We computed the volume per atom, elastic constant C44 and bulk modulus of 13 crystals that contain manganese with MACE-MPA-0 in MACE. The values are listed below. These calculations say nothing about whether each crystal can be made. Some of them exist only on paper so far.

| crystal | volume per atom (Å³) | C44 (GPa) | bulk modulus (GPa) |
|---|---|---|---|
| MnFe5Co4 (P4/mmm) | 11.605 | 140.7 | 179 |
| V3Mn3Ga2N2 (P-4m2) | 11.959 | 66.8 | 145 |
| V2MnCo (P4/mmm) | 11.982 | 71.1 | 198 |
| YScMn2O6 (P-3m1) | 12.367 | 99.3 | 156 |
| HfMn2SnO6 (R3) | 12.605 | 68.0 | 172 |
| MnNi (CsCl type) | 12.628 | 122.0 | 159 |
| MnPdSi (P-62m) | 13.985 | 86.0 | 132 |
| MnPd (CsCl type) | 15.197 | 89.1 | 147 |
| MnAu (CsCl type) | 16.644 | 61.6 | 114 |
| ZrMnF6 (Fm-3m) | 18.281 | 10.8 | 82 |
| MnCdSe2 (R-3m) | 22.192 | 25.3 | 64 |
| MnZnTe2 (P-3m1) | 24.546 | 8.3 | 48 |
| Mn2TeSe (P-4m2) | 29.599 | 18.3 | 42 |

Looking down the table, one sees that the bulk modulus mostly follows the elastic constant C44: crystals with a higher elastic constant C44 usually have a higher bulk modulus. The trend does not hold for YScMn2O6 and V2MnCo. Although YScMn2O6 has the higher elastic constant C44 of the two (99.3 GPa against 71.1 GPa), its bulk modulus is lower than that of V2MnCo (156 GPa against 198 GPa). Of all entries, MnFe5Co4 shows the highest elastic constant C44, at 140.7 GPa, while MnZnTe2 shows the lowest elastic constant C44, at 8.3 GPa.